Survey of density of states near the Fermi level, degree of spin polarisation near the Fermi level, net spin moment per atom and mean nearest-neighbour distance in crystals of three elements

For this screening we calculated the density of states near the Fermi level, degree of spin polarisation near the Fermi level, net spin moment per atom and mean nearest-neighbour distance of 6 crystals of three elements using PBE as implemented in the unnamed plane-wave code, and the results are collected in the table.

\begin{tabular}{lrrrrr}
\hline
crystal & structure & DOS within 0.2 eV of the Fermi level (states/eV per atom) & degree of spin polarisation (\%) & net moment per atom (μB) & mean nearest-neighbour distance (Å) \\
\hline
ZnCo4Pb & P-6m2 & 1.58 & 67.68 & 0.88 & 2.41 \\
Cr6FeNi & Pm-3 & 1.37 & 12.58 & 0.26 & 2.30 \\
GaFe2Co & P4/mmm & 0.73 & 75.02 & 1.53 & 2.53 \\
VNCl & Cmmm & 0.35 & 64.43 & 0.18 & 2.06 \\
VWO5 & Amm2 & 0.32 & 75.39 & 0.12 & 1.88 \\
Al2FeB6 & R-3m & 0.16 & 72.40 & 0.22 & 1.92 \\
\hline
\end{tabular}

Among these crystals, GaFe2Co has the largest mean nearest-neighbour distance, at 2.53 Å, while VWO5 has the smallest mean nearest-neighbour distance, at 1.88 Å. There is a general tendency for a larger mean nearest-neighbour distance to come with a larger net spin moment per atom, with some exceptions. Not every crystal fits, though. Al2FeB6 has a net spin moment per atom of 0.22 μB against 0.18 μB for VNCl, but its mean nearest-neighbour distance, at 1.92 Å, is smaller than the 2.06 Å of VNCl.